### Density of states near the Fermi level, distance to the site's neighbours and change in volume per atom for point defects in crystals that contain titanium

The density of states near the Fermi level, distance to the site's neighbours and change in volume per atom below were calculated for 17 point defects in crystals that contain titanium with r2SCAN, using VASP.

| crystal | crystal structure | defect | DOS within 0.4 eV of the Fermi level (states/eV per atom) | mean distance to neighbours (Å) | change in volume (%) |
|---|---|---|---|---|---|
| Ti2GaC | P6_3/mmc | 25% Pb | 0.4 | 3.065 | 3.54 |
| Ti5Si3 | P6_3/mcm | 10% Nb | 0.7 | 3.001 | 0.22 |
| TiAl3 | C2/m | Hf-doped, cell of 24 atoms | 0.5 | 2.884 | 1.53 |
| TiSi | Cmmm | 6.25% Hf | 0.5 | 2.818 | 1.55 |
| ZrHf2TiSi8 | C222 | 12.5% Al | 0.4 | 2.786 | 1.91 |
| HfTi3Si8 | C222 | As-doped, cell of 36 atoms | 0.3 | 2.724 | 0.46 |
| ZrTiSi2 | Pmc2_1 | 25% Hf | 0.3 | 2.707 | -0.62 |
| TiSi2 | Cmcm | Ta-doped, cell of 30 atoms | 0.3 | 2.688 | 0.32 |
| Ti3Co3Si2Ge | P-62m | 16.7% Sb | 0.7 | 2.650 | 2.70 |
| Zr4HfTiN6 | Cm | 16.7% Se | 0.4 | 2.565 | 12.06 |
| TiNiSi | Pnma | 25% Ga | 0.6 | 2.521 | 1.79 |
| Na2TiCuS4 | P-6m2 | 6.25% Cl | 0.5 | 2.406 | 0.64 |
| Hf2TiCN2 | P3m1 | 25% Zr | 0.3 | 2.304 | 0.88 |
| Y3TiO6 | P-62m | 5.56% P | 0.3 | 2.284 | 3.43 |
| TiN | rock salt | H-doped, cell of 32 atoms | 0.4 | 2.149 | -0.24 |
| HfTi3N2 | Amm2 | C-doped, cell of 24 atoms | 0.5 | 2.134 | 0.74 |
| Ti2N | I4_1/amd | 25% V | 0.5 | 2.000 | -3.76 |

The distance to the site's neighbours does not follow the change in volume per atom in any clear way. Mean distance to the site's neighbours: 2.230 Å for the 5 crystals that contain nitrogen, 2.711 Å for the rest. The distance to the site's neighbours is largest for Ti2GaC with 25% Pb, at 3.065 Å, and smallest for Ti2N with 25% V, at 2.000 Å.